**Films with (110) faces: mean nearest-neighbour distance and surface energy**

Listed below are the mean nearest-neighbour distance and surface energy of 13 films with (110) faces. All values were calculated with SevenNet-l3i5+D3(BJ) using SevenNet 0.13.0.

```
crystal        crystal structure    film  mean nearest-neighbour distance (Å)  surface energy (J/m²)
AlAgS2(110)                I-42d   6.0 Å                                 2.28                   0.71
InAs(110)            zinc blende  17.2 Å                                 2.65                   0.63
GaAs(110)            zinc blende   8.0 Å                                 2.44                   0.80
GeO2(110)                 rutile   6.3 Å                                 1.84                   0.99
Na3Bi(110)                 Fm-3m   8.1 Å                                 3.15                   0.47
TiO2(110)                 rutile   6.5 Å                                 1.86                   0.66
SrCl2(110)              fluorite  17.1 Å                                 2.97                   0.39
In2Si2O7(110)               C2/m   5.2 Å                                 1.73                   1.07
CaSe(110)              rock salt   4.2 Å                                 2.79                   0.88
CsRbClF(110)                P4mm   9.5 Å                                 2.86                   0.18
CuInS2(110)                I-42d   9.9 Å                                 2.31                   0.65
CdTe(110)            zinc blende  14.0 Å                                 2.79                   0.34
Ta2O5(110)                  Cmmm   7.4 Å                                 1.89                   0.80
```

A mean nearest-neighbour distance of 3.15 Å is calculated for Na3Bi(110), the largest value in the table. The smallest, 1.73 Å, belongs to In2Si2O7(110). A tendency is seen for the mean nearest-neighbour distance to be smaller in crystals whose surface energy is higher. This does not hold for CaSe(110) and TiO2(110). The surface energy of CaSe(110) is higher, 0.88 J/m² against 0.66 J/m², while its mean nearest-neighbour distance is larger, 2.79 Å against 1.86 Å.